## Results for films that contain caesium: ionisation energy and mean nearest-neighbour distance

The following table contains the calculated ionisation energy and mean nearest-neighbour distance for 9 films that contain caesium. All values were obtained with r2SCAN in VASP.

```
crystal          crystal structure    film  ionisation energy (eV)  mean nearest-neighbour distance (Å)
Cs2Te3(110)                 Cmc2_1   6.9 Å                   4.100                                 3.18
Cs2PtI6(111)                 Fm-3m  13.0 Å                   5.656                                 2.99
CsCl(001)                rock salt   3.5 Å                   5.925                                 3.50
CsGeBr2Cl(010)                  Cm   4.0 Å                   6.061                                 2.64
CsCdBr3(10-10)            P6_3/mmc  13.2 Å                   6.083                                 2.98
Cs2SnBr6(111)                Fm-3m  12.5 Å                   6.563                                 2.89
Cs2PtBr6(110)                Fm-3m  11.7 Å                   6.599                                 2.77
Cs2NaInCl6(110)              Fm-3m  14.8 Å                   7.168                                 2.76
CsClO4(001)                  F-43m  16.2 Å                   7.429                                 1.76
```

Among these crystals, the ionisation energy reached its maximum of 7.429 eV for CsClO4(001) and its minimum of 4.100 eV for Cs2Te3(110). On the whole, the mean nearest-neighbour distance and the ionisation energy moved in opposite directions: crystals whose mean nearest-neighbour distance was larger mostly had a lower ionisation energy. For Cs2SnBr6(111) and CsGeBr2Cl(010), the relation was reversed: Cs2SnBr6(111) had the larger mean nearest-neighbour distance (2.89 Å, compared with 2.64 Å), yet its ionisation energy (6.563 eV) was higher than that of CsGeBr2Cl(010) (6.061 eV). The 4 crystals that contain chlorine had a mean ionisation energy of 6.646 eV, compared with 5.800 eV for the remainder.